Crystals that contain lithium: maximum atomic spin moments

For 17 crystals that contain lithium, the maximum atomic spin moments were calculated with r2SCAN in VASP, and the results are collected below. The geometries were taken from an earlier relaxation with PBE+U, a method different from the one used here. The mean atomic mass in the table is not a result of the calculations but follows directly from the formula.

<table>
<tr><th>crystal</th><th>mean atomic mass (u)</th><th>max. spin moment of an atom (μB)</th></tr>
<tr><td>Li2Cr3SbO8 (R-3m)</td><td>30.0</td><td>2.91</td></tr>
<tr><td>LiScMn2O4 (P4/nmm)</td><td>28.2</td><td>4.36</td></tr>
<tr><td>Li2MnOF4 (Cmc2_1)</td><td>20.1</td><td>2.81</td></tr>
<tr><td>Na3LiV2O7 (C222_1)</td><td>22.3</td><td>0.00</td></tr>
<tr><td>LiMnSn2F11 (C2/m)</td><td>33.9</td><td>4.62</td></tr>
<tr><td>Li3Mn6O13 (C2/m)</td><td>25.4</td><td>3.13</td></tr>
<tr><td>Li3Mn2AgO6 (C2/m)</td><td>27.9</td><td>3.03</td></tr>
<tr><td>Li2MnNiF7 (Imma)</td><td>23.7</td><td>3.80</td></tr>
<tr><td>Li3MnNi2O6 (C2/m)</td><td>24.1</td><td>2.92</td></tr>
<tr><td>Na2Li3VO5 (C2/c)</td><td>18.0</td><td>0.00</td></tr>
<tr><td>Li2V3CoO10 (Pm)</td><td>24.1</td><td>2.86</td></tr>
<tr><td>Li2VCr3O8 (C2/m)</td><td>24.9</td><td>2.82</td></tr>
<tr><td>Li2NiF5 (C2/c)</td><td>20.9</td><td>0.91</td></tr>
<tr><td>Na3LiMn8O16 (Pm)</td><td>27.5</td><td>3.71</td></tr>
<tr><td>Li2MnCu2O4 (Cmcm)</td><td>28.9</td><td>3.70</td></tr>
<tr><td>LiAl3Fe2O8 (R3m)</td><td>23.4</td><td>4.05</td></tr>
<tr><td>Li2CoOF2 (P4/nmm)</td><td>21.1</td><td>2.68</td></tr>
</table>

Crystals with a higher mean atomic mass tend to have a larger maximum atomic spin moment as well. One exception is Li2Cr3SbO8, which has a higher mean atomic mass than LiAl3Fe2O8 (30.0 u against 23.4 u) but a smaller maximum atomic spin moment (2.91 μB against 4.05 μB). Li3Mn2AgO6 and Li2MnNiF7 also go against the tendency. With 27.9 u for Li3Mn2AgO6 and 23.7 u for Li2MnNiF7, Li3Mn2AgO6 has the higher mean atomic mass, and yet its maximum atomic spin moment of 3.03 μB is smaller than that of Li2MnNiF7 at 3.80 μB. The mean maximum atomic spin moment is 1.24 μB for the 3 crystals that contain sodium and 3.19 μB for those that do not.